**Crystals that contain zinc: bulk moduli**

Here we collect the bulk moduli of 8 crystals that contain zinc. The values come from calculations with LDA, run in the unnamed code. The column for mean atomic mass does not come from the calculations. It is taken from the formula.

| crystal | mean atomic mass (u) | bulk modulus (GPa) |
|---|---|---|
| ZnSnSb2 (I-42d) | 106.9 | 52 |
| ZnTe (F-43m) | 96.5 | 56 |
| LaZnSbO (P4/nmm) | 85.5 | 69 |
| CuZn (CsCl type) | 64.5 | 154 |
| NiZn (Pm-3m) | 62.0 | 192 |
| RbZnF3 (cubic perovskite) | 41.6 | 95 |
| MgZnO2 (P3m1) | 30.4 | 143 |
| MgZnO2 (R-3m) | 30.4 | 189 |

The lowest bulk modulus belongs to ZnSnSb2 (52 GPa). The highest belongs to NiZn (192 GPa). The bulk modulus and the mean atomic mass tend to move in opposite directions. A higher bulk modulus usually goes with a lower mean atomic mass. NiZn and MgZnO2 (P3m1) break the pattern. The bulk modulus is 192 GPa for NiZn and 143 GPa for MgZnO2 (P3m1). The mean atomic mass is 62.0 u for NiZn and 30.4 u for MgZnO2 (P3m1), so that of NiZn is higher. Compare NiZn and MgZnO2 (R-3m). Their bulk modulus is almost equal, at 192 GPa and 189 GPa. Their mean atomic mass differs, at 62.0 u and 30.4 u.